Using the unnamed code with r2SCAN, we computed the ionisation energy and mean nearest-neighbour distance of 17 single layers. The results are listed in the table.

```
crystal,ionisation energy (eV),mean nearest-neighbour distance (Å)
Ga3Te2Se,5.404,2.51
AlGaIn2Se4,5.577,2.55
BAs,5.094,1.94
GaIn3Te2SeS,5.917,2.59
Ti3SeS5,5.829,2.43
Ga2In2Te2SeS,5.765,2.52
MgHgBr4,7.288,2.72
AlCl3,8.308,2.33
BP,5.261,1.85
Ta2NiS5,5.460,2.34
Bi2Se2O,5.288,2.58
MoTe2,5.052,2.73
Hf3SnS8,6.871,2.55
Ti2W2MoS10,6.245,2.40
Ta2PdS5,5.665,2.44
PbBi2Te4,5.644,3.14
BSb,4.663,2.14
```

- Sorting the crystals by mean nearest-neighbour distance did not bring them into any recognisable order of ionisation energy.
- MgHgBr4 and MoTe2 had almost the same mean nearest-neighbour distance (2.72 Å and 2.73 Å), but their ionisation energy differed clearly, at 7.288 eV and 5.052 eV.
- PbBi2Te4 came out with the largest mean nearest-neighbour distance, 3.14 Å, and BP with the smallest mean nearest-neighbour distance, 1.85 Å.